### Densities across a set of crystals of three elements

Using the unnamed code with HSE03, the densities were calculated for 12 crystals of three elements. The table below shows what came out. The mean atomic mass is given for reference. It follows from the formula and is not something the calculations produce.

\begin{tabular}{lrrr}
\hline
crystal & structure & mean atomic mass (u) & density (g/cm³) \\
\hline
ZnSiO3 & R-3 & 28.3 & 5.228 \\
ZrNb3C4 & Cmmm & 52.2 & 7.575 \\
Al4Ni3Ag & Im-3m & 49.0 & 6.311 \\
Al8NiAg7 & Pm-3m & 64.4 & 6.664 \\
ZnGeO3 & R-3 & 37.2 & 6.239 \\
Al2NiAg & Heusler & 55.1 & 6.557 \\
Al3Ni2Rh & P-3m1 & 50.2 & 6.755 \\
ZrTa3C4 & Cmmm & 85.3 & 12.403 \\
ZrTi3C4 & Cmmm & 35.4 & 5.461 \\
CoPd5C2 & C2 & 76.9 & 10.293 \\
Ti2GeC & P6\_3/mmc & 45.1 & 5.699 \\
Pd5PtC2 & C2 & 93.9 & 11.873 \\
\hline
\end{tabular}

- Among these crystals, the density is highest for ZrTa3C4, where it reaches 12.403 g/cm³. It is lowest for ZnSiO3, at 5.228 g/cm³.
- As a rule, crystals with a higher mean atomic mass also have a higher density, though the rule does not hold in every case.
- We can see an exception when we compare Al8NiAg7 with ZrNb3C4. Al8NiAg7 has the higher mean atomic mass (64.4 u against 52.2 u), and yet its density of 6.664 g/cm³ is lower than the 7.575 g/cm³ of ZrNb3C4.
- Let us look at the reason Al8NiAg7 is less dense than ZrNb3C4. Its atoms are heavier on average, which on its own would raise the density. However, they also take up more room (16.04 Å³ against 11.45 Å³ per atom), and because density is mean atomic mass over volume per atom, the larger volume outweighs the extra mass.
- The 6 crystals that contain carbon have a mean density of 8.884 g/cm³, while the rest have a mean of 6.292 g/cm³.